### Calculated degree of spin polarisation near the Fermi level, maximum atomic spin moment and density of states near the Fermi level for crystals of three elements

For this report, 9 crystals of three elements were studied. Their degree of spin polarisation near the Fermi level, maximum atomic spin moment and density of states near the Fermi level, as calculated with LDA in GPAW 26.7.0, are shown in the table. The crystal structures used here had been relaxed beforehand with a different method, rev-vdW-DF2. The mean atomic mass does not come from the calculations, since it is fixed by the chemical formula.

```json
[
  {"crystal": "FeClO", "structure": "Pmmn", "mean atomic mass (u)": 35.8, "degree of spin polarisation (%)": 45.70, "max. spin moment of an atom (μB)": 3.07, "DOS within 0.2 eV of the Fermi level (states/eV per atom)": 1.2},
  {"crystal": "TaFeTe4", "structure": "P-6m2", "mean atomic mass (u)": 124.5, "degree of spin polarisation (%)": 16.26, "max. spin moment of an atom (μB)": 1.65, "DOS within 0.2 eV of the Fermi level (states/eV per atom)": 0.8},
  {"crystal": "Fe2PCl", "structure": "P4mm", "mean atomic mass (u)": 44.5, "degree of spin polarisation (%)": 27.49, "max. spin moment of an atom (μB)": 2.01, "DOS within 0.2 eV of the Fermi level (states/eV per atom)": 0.7},
  {"crystal": "HfReTe4", "structure": "P3m1", "mean atomic mass (u)": 145.8, "degree of spin polarisation (%)": 27.96, "max. spin moment of an atom (μB)": 0.64, "DOS within 0.2 eV of the Fermi level (states/eV per atom)": 0.7},
  {"crystal": "Mn2SbP2", "structure": "P6_3/mmc", "mean atomic mass (u)": 58.7, "degree of spin polarisation (%)": 19.47, "max. spin moment of an atom (μB)": 1.95, "DOS within 0.2 eV of the Fermi level (states/eV per atom)": 0.7},
  {"crystal": "CoAuSn4", "structure": "C2/m", "mean atomic mass (u)": 121.8, "degree of spin polarisation (%)": 6.71, "max. spin moment of an atom (μB)": 0.45, "DOS within 0.2 eV of the Fermi level (states/eV per atom)": 0.6},
  {"crystal": "HfVTe4", "structure": "P2/m", "mean atomic mass (u)": 123.3, "degree of spin polarisation (%)": 63.59, "max. spin moment of an atom (μB)": 1.30, "DOS within 0.2 eV of the Fermi level (states/eV per atom)": 0.6},
  {"crystal": "PtReSe4", "structure": "P3m1", "mean atomic mass (u)": 116.2, "degree of spin polarisation (%)": 66.81, "max. spin moment of an atom (μB)": 0.73, "DOS within 0.2 eV of the Fermi level (states/eV per atom)": 0.6},
  {"crystal": "ReSnSe4", "structure": "P-3m1", "mean atomic mass (u)": 103.5, "degree of spin polarisation (%)": 33.97, "max. spin moment of an atom (μB)": 0.67, "DOS within 0.2 eV of the Fermi level (states/eV per atom)": 0.5}
]
```

Crystals with a higher density of states near the Fermi level mostly have a larger maximum atomic spin moment as well, although this is a tendency and not a strict rule. An exception is HfReTe4: its density of states near the Fermi level is higher than that of HfVTe4 (0.7 states/eV per atom against 0.6 states/eV per atom), yet its maximum atomic spin moment is smaller (0.64 μB against 1.30 μB).

If the table is split, the 3 crystals that contain iron give a mean maximum atomic spin moment of 2.24 μB, and the remaining crystals give 0.96 μB. Looking at the maximum atomic spin moment, the two ends of the range are FeClO with 3.07 μB and CoAuSn4 with 0.45 μB.